The minimum direct gaps of 11 crystals that contain hafnium appear in the table that follows. They come from calculations with PBE, carried out in PySCF 2.15.1. The crystal structures had been relaxed beforehand with PBE+D3(BJ). We should add that the mean atomic mass comes from the formula of each crystal rather than from the calculations.

```
crystal,minimum direct gap (eV),mean atomic mass (u)
HfGeSn3Se5S5 (P3m1),0.478,77.49
HfSeS (P2/m),0.763,96.51
HfPtSe2S2 (Pm),0.768,99.27
ZrHfSn3Se5S5 (P3m1),0.841,78.73
ZrHfS4 (P2/m),0.911,66.33
HfSnSe3S (P3m1),0.972,94.36
HfSn3SeS7 (P3m1),1.134,69.83
Hf3SeS5 (P31m),1.560,86.08
HfSeS (P6_3mc),1.595,96.51
HfSeS (P3m1),1.653,96.51
HfS2 (CdI2 type),1.879,80.87
```

In this table there is no clear relation between the minimum direct gap and the mean atomic mass. If we group together the 4 crystals that contain tin, their minimum direct gaps average 0.856 eV. The other crystals average 1.304 eV. The minimum direct gap is largest for HfS2 (1.879 eV) and smallest for HfGeSn3Se5S5 (0.478 eV).